# Calculated layer spacing and energy above the bulk in sheets that contain hydrogen

This table covers 9 sheets that contain hydrogen. For each crystal it gives layer spacing and energy above the bulk, as calculated with MACE-MPA-0+D3(BJ) in MACE.

| crystal | form | layer spacing (Å) | energy above the bulk (J/m²) |
|---|---|---|---|
| MgZnH4O4 | 2 layers | 4.62 | 0.388 |
| ZnCdH4O4 | 2 layers | 4.59 | 0.418 |
| CaH2O2 | 4 layers | 4.80 | 0.421 |
| MgH2O2 | 2 layers | 4.68 | 0.468 |
| CdH2O2 | 4 layers | 4.66 | 0.475 |
| As3H5O10 | 2 layers | 5.46 | 0.583 |
| AlHO2 | 3 layers | 5.99 | 1.090 |
| Li3AuH4O4 | 2 layers | 5.38 | 1.137 |
| SrH4O3 | 2 layers | 5.87 | 1.239 |

At 1.239 J/m², SrH4O3 has the highest energy above the bulk in the table. At the other end stands MgZnH4O4, with 0.388 J/m². A higher energy above the bulk mostly goes with a larger layer spacing. This is a tendency, not a strict rule. The tendency fails for CdH2O2 and CaH2O2. The energy above the bulk is 0.475 J/m² for CdH2O2 and 0.421 J/m² for CaH2O2. The layer spacing is 4.66 Å for CdH2O2 and 4.80 Å for CaH2O2, so that of CdH2O2 is smaller.